In the table, 10 crystals of space group P4/mmm are given with their degree of spin polarisation near the Fermi level and maximum atomic spin moment, which were obtained from PBEsol calculations in Quantum ESPRESSO 7.5. The calculations were done on structures that had previously been relaxed with PBE. No calculation is needed for the mean atomic mass, which is given by the formula.

```
crystal	degree of spin polarisation (%)	mean atomic mass (u)	max. spin moment of an atom (μB)
FePd	60	81.13	3.035
FePt	43	125.46	3.006
FeNi	49	57.27	2.684
HfCrN2	26	64.62	2.468
Co2NiPt	68	92.91	1.904
Ca2TiCrO6	100	27.60	1.554
ScMn2CuS4	35	43.33	1.192
BaCoCO2	49	48.05	0.867
Ni2PdPt	68	104.72	0.823
NiAgPt2	30	139.18	0.711
```

Of all crystals in the table, HfCrN2 has the lowest degree of spin polarisation near the Fermi level (26 %) and Ca2TiCrO6 the highest (100 %). The degree of spin polarisation near the Fermi level cannot be told from the mean atomic mass here, since no clear relation between the two is found. No steady trend in degree of spin polarisation near the Fermi level is found down the group in the series FeNi 49 %, FePd 60 %, FePt 43 %.